## Table of band gap and mean nearest-neighbour distance: sheets that contain indium

This page collects calculated values of band gap and mean nearest-neighbour distance for 13 sheets that contain indium. All calculations were carried out in GPAW with PBE.

```
crystal        band gap (eV)  mean nearest-neighbour distance (Å)
Al2GaInSe4               2.0                               2.4816
TaNbIn2P4Cl4             0.4                               2.4904
La2In2Se3SO2             0.0                               2.5273
TaInPCl                  0.0                               2.5335
TaNbIn2P4Br4             0.4                               2.5448
GaIn2Se3                 1.4                               2.5989
TaNbIn2P4I4              0.3                               2.6280
Ga4In4Te4Se3S            1.5                               2.6446
AlInTe2S                 0.0                               2.7220
In4Te2Se3S               0.0                               2.7564
ScInTeSe2                0.3                               2.7730
InCuTe2                  0.7                               2.8112
InCl                     2.8                               2.8520
```

The mean nearest-neighbour distances range from 2.4816 Å for Al2GaInSe4 to 2.8520 Å for InCl. The mean nearest-neighbour distances and band gaps listed here do not follow each other in any evident way. Al2GaInSe4 and TaNbIn2P4Cl4 have nearly the same mean nearest-neighbour distance (2.4816 Å and 2.4904 Å) but clearly different band gaps (2.0 eV and 0.4 eV).